### Calculated surface energy, electron affinity and minimum direct gap for films with (11-20) faces

Calculations with PBE in Quantum ESPRESSO 7.5 gave the surface energy, electron affinity and minimum direct gap of the 11 films with (11-20) faces listed here.

| crystal | crystal structure | film | surface energy (J/m²) | electron affinity (eV) | minimum direct gap (eV) |
|---|---|---|---|---|---|
| LaLuO3(11-20) | P3m1 | 3.8 Å | 0.866 | 1.6 | 3.084 |
| K2BrCl(11-20) | R-3m | 6.9 Å | 0.239 | 1.7 | 3.766 |
| SrCaBr4(11-20) | R-3m | 10.4 Å | 0.165 | 2.2 | 3.727 |
| Pb2SeS(11-20) | R-3m | 4.3 Å | 0.176 | 3.1 | 1.861 |
| InSb(11-20) | wurtzite | 4.7 Å | 0.270 | 3.6 | 1.400 |
| Cd2SeS(11-20) | P3m1 | 4.3 Å | 0.222 | 3.8 | 2.208 |
| AlGaSbAs(11-20) | P3m1 | 10.6 Å | 0.412 | 3.9 | 0.943 |
| GaInAs2(11-20) | P3m1 | 8.4 Å | 0.374 | 4.0 | 1.111 |
| AlGaAsN(11-20) | R3m | 7.1 Å | 0.061 | 4.1 | 0.790 |
| Zn2Hg2SeS3(11-20) | P3m1 | 10.2 Å | 0.170 | 4.5 | 1.152 |
| LiBiO3(11-20) | R-3c | 5.5 Å | 0.889 | 6.5 | 0.422 |

No crystal in the table exceeded LiBiO3(11-20) in surface energy, which came to 0.889 J/m², and none fell below AlGaAsN(11-20), at 0.061 J/m². The minimum direct gap of a crystal here gave no useful indication of its surface energy.